### Work function and surface energy calculated for films that contain hafnium

We report here the work function and surface energy of 9 films that contain hafnium, as calculated at the r2SCAN level in GPAW 26.7.0.

```
crystal         crystal structure    film  work function (eV)  surface energy (J/m²)
HfGeSe(100)                P4/nmm   3.7 Å               4.484                  0.822
HfMoN2(11-20)               P-6m2   7.2 Å               3.143                  1.325
HfAl2(10-10)             P6_3/mmc   9.0 Å               3.877                  1.836
Hf2Al3(100)                  Fdd2   7.1 Å               3.961                  1.914
HfAl(110)                    Cmcm  12.3 Å               3.200                  2.310
HfCoNiSi2(100)             P4/nmm   7.4 Å               4.641                  2.604
HfWC(11-20)                  P3m1   7.7 Å               3.464                  3.118
HfB2(11-20)                P6/mmm   4.7 Å               4.263                  3.580
Hf2TiC3(10-10)              P-3m1  11.1 Å               3.581                  4.113
```

Within this set, the work function does not vary with the surface energy in any systematic way. The largest work function in the table is that of HfCoNiSi2(100) (4.641 eV), and the smallest is that of HfMoN2(11-20) (3.143 eV).